### Debye temperature, formation energy and Young's modulus of crystals that contain gallium

The table lists Debye temperature, formation energy and Young's modulus for 16 crystals that contain gallium. All values were calculated with PET-OMat-S in UPET 0.3.1.

\begin{tabular}{lrrr}
\hline
crystal & elastic Debye temperature (K) & formation energy (eV/atom) & Young's modulus (GPa) \\
\hline
GaIn4Bi2P3 (Imm2) & 191.76 & -0.074 & 48.37 \\
Mg2GaAgSe4 (I-42m) & 214.52 & -0.848 & 41.93 \\
AlGaIn2Se4S2 (P1) & 225.24 & -0.543 & 50.83 \\
Ga2Pt9Sn (P-3m1) & 247.30 & -0.415 & 164.68 \\
Al3Ga4Sb7 (R3m) & 260.62 & -0.144 & 71.69 \\
MnGa2Ir (P4/mmm) & 291.52 & -0.231 & 134.58 \\
AlGaInAs3 (Cc) & 295.27 & -0.341 & 82.42 \\
GaIrRe6 (P4/nmm) & 299.47 & 0.073 & 250.02 \\
Al3Ga4As7 (R3m) & 341.92 & -0.396 & 97.20 \\
Ta3BeGa (Cmmm) & 350.31 & -0.233 & 235.39 \\
AlGa5As4P2 (P1) & 353.58 & -0.384 & 102.31 \\
AlGaInP3 (Pmm2) & 387.35 & -0.409 & 102.97 \\
Ti3Ga (I4/mmm) & 412.94 & -0.316 & 139.25 \\
YAlGaN3 (Cc) & 535.21 & -1.161 & 180.55 \\
Sc4AlGa3N8 (P3m1) & 551.62 & -1.177 & 167.64 \\
ScAl2GaN4 (P4mm) & 871.50 & -1.058 & 370.82 \\
\hline
\end{tabular}

ScAl2GaN4 has the highest Young's modulus in the table: 370.82 GPa. Mg2GaAgSe4 has the lowest: 41.93 GPa. The trend is positive. A higher Young's modulus usually comes with a higher Debye temperature. Compare Ga2Pt9Sn with Al3Ga4As7. The Young's modulus of Ga2Pt9Sn is higher, at 164.68 GPa against 97.20 GPa. The Debye temperature of Ga2Pt9Sn is lower, at 247.30 K against 341.92 K. This breaks the trend. A mean Young's modulus of 239.67 GPa holds for the 3 crystals that contain nitrogen. The remaining ones average 117.05 GPa. Compare Ga2Pt9Sn and Sc4AlGa3N8. Their Young's moduli are 164.68 GPa and 167.64 GPa, nearly equal. Their Debye temperatures are 247.30 K and 551.62 K, clearly apart.